10 crystals of space group Pmm2. Columns: minimum optical phonon frequency and Young's modulus. Values calculated with MACE-MPA-0, run in MACE.

| crystal | min. optical phonon at Γ (cm⁻¹) | Young's modulus (GPa) |
|---|---|---|
| BaZr2SnO6 | 25 | 157.76 |
| Ti4TeO7 | 32 | 70.65 |
| Ca2Ag2SbAs | 40 | 47.94 |
| GaIn3SbAs3 | 47 | 54.85 |
| Al3Ga3As5N | 50 | 79.95 |
| Ta3Nb3Ga2 | 50 | 163.27 |
| Ta3Nb3Pb2 | 63 | 157.86 |
| Ta2WMoP4 | 75 | 323.07 |
| PtIrW2 | 86 | 418.31 |
| NiCu2Ru | 102 | 170.44 |

Where the minimum optical phonon frequency is higher, the Young's modulus is mostly higher too. GaIn3SbAs3 vs BaZr2SnO6: the minimum optical phonon frequency of GaIn3SbAs3 is higher (47 cm⁻¹ vs 25 cm⁻¹), its Young's modulus lower (54.85 GPa vs 157.76 GPa). Contrary to the trend.